**Calculated values of volume per atom, band gap on the k-point mesh and net spin moment per atom for crystals of three elements**

The table lists the volume per atom, band gap on the k-point mesh and net spin moment per atom of 9 crystals of three elements, calculated with PBE+U in VASP 6.6.1. Zero stands for any gap under 0.1 eV. The column of mean atomic mass is determined by the formula, not by the calculations.

| crystal | volume per atom (Å³) | gap on the k-point mesh (eV) | net moment per atom (μB) | mean atomic mass (u) |
|---|---|---|---|---|
| EuGa10Ru2 (Cmcm) | 17.3 | 0.00 | 0.0 | 81 |
| GdAu3Pb6 (Cmcm) | 28.7 | 0.00 | 0.8 | 199 |
| SrCr4O9 (Pmmn) | 11.8 | 0.55 | 0.0 | 31 |
| Gd2Hf2O7 (Fd-3m) | 13.5 | 3.47 | 1.3 | 71 |
| EuZnF4 (Cmcm) | 15.1 | 1.47 | 1.2 | 49 |
| Eu2NiSi12 (P4/nbm) | 17.5 | 0.00 | 0.9 | 47 |
| Mn3FeF10 (P2_1/c) | 13.9 | 0.85 | 1.4 | 29 |
| EuPt4C (Pnma) | 16.9 | 0.00 | 1.2 | 157 |
| Fe5HgO8 (I-4m2) | 12.0 | 1.37 | 0.3 | 43 |

Crystals that contain oxygen, 3 in number, have a mean band gap on the k-point mesh of 1.80 eV, whereas the others have one of 0.39 eV. A larger band gap on the k-point mesh is, in most cases, accompanied by a smaller volume per atom. EuZnF4 departs from this trend. Its band gap on the k-point mesh is larger than that of SrCr4O9 (1.47 eV against 0.55 eV), yet its volume per atom is larger (15.1 Å³ against 11.8 Å³).